Below are the gap between filled and empty levels, maximum atomic spin moment and substitution energy of 6 point defects in crystals that contain fluorine. All values come from PBEsol calculations run in VASP 6.6.1.

| crystal | crystal structure | defect | gap between filled and empty levels (eV) | max. spin moment of an atom (μB) | substitution energy (eV) |
|---|---|---|---|---|---|
| KMgF3 | cubic perovskite | Sb-doped, cell of 35 atoms | 0.5 | 0.31 | 7.6 |
| NaLi4F5 | I4/mmm | Zn-doped, cell of 50 atoms | 0.4 | 0.37 | 5.0 |
| NiF2 | P4_2/mnm | Au-doped, cell of 24 atoms | 0.1 | 1.69 | 3.5 |
| TlAgGeF6 | F-43m | V-doped, cell of 36 atoms | 0.0 | 0.97 | -1.6 |
| CaF2 | fluorite | Er-doped, cell of 24 atoms | 0.0 | 2.11 | 0.9 |
| YScF6 | Fm-3m | Zr-doped, cell of 32 atoms | 0.0 | 0.49 | 3.2 |

Across the table, the gap between filled and empty levels tends to be larger in crystals whose substitution energy is higher. All defects are neutral. Their energies refer to atoms exchanged with the pure elements.